The table that follows gathers 9 films with (10-10) faces together with their ionisation energy and band gap. The values are not measured but calculated, with LDA as implemented in CP2K. Before these calculations, I relaxed the structures with a different method, r2SCAN.

```
crystal	crystal structure	film	ionisation energy (eV)	band gap (eV)
MgO(10-10)	wurtzite	5.7 Å	5.7	2.74
AlGaInAs3(10-10)	P6_3mc	10.6 Å	4.9	0.77
Ge3Sn(10-10)	P-3m1	10.8 Å, H-capped	4.0	0.29
Al2GaB3N6(10-10)	P31m	12.8 Å	5.2	2.65
ZnTe(10-10)	P6_3mc	3.7 Å	5.6	1.93
Cs2MgCdBr6(10-10)	P-3m1	6.6 Å	6.0	3.37
MgTe(10-10)	wurtzite	15.8 Å	6.1	2.25
InSb(10-10)	wurtzite	11.9 Å	4.7	0.49
SiC(10-10)	P6_3mc	10.7 Å, H-capped	4.9	2.61
```

The band gap ranges from 0.29 eV for Ge3Sn(10-10) to 3.37 eV for Cs2MgCdBr6(10-10). Looking down the table, I see that the crystals with a higher ionisation energy mostly show a larger band gap too. I note an exception in ZnTe(10-10) and SiC(10-10). Although ZnTe(10-10) has a higher ionisation energy (5.6 eV) than SiC(10-10) (4.9 eV), its band gap of 1.93 eV is smaller than the 2.61 eV found for SiC(10-10). MgTe(10-10) and MgO(10-10) also run against the tendency: the ionisation energy is 6.1 eV for MgTe(10-10) and 5.7 eV for MgO(10-10), yet the band gap is 2.25 eV for MgTe(10-10) and 2.74 eV for MgO(10-10), so the band gap of MgTe(10-10) is smaller. The 3 crystals that contain magnesium have a mean band gap of 2.79 eV, the others one of 1.46 eV.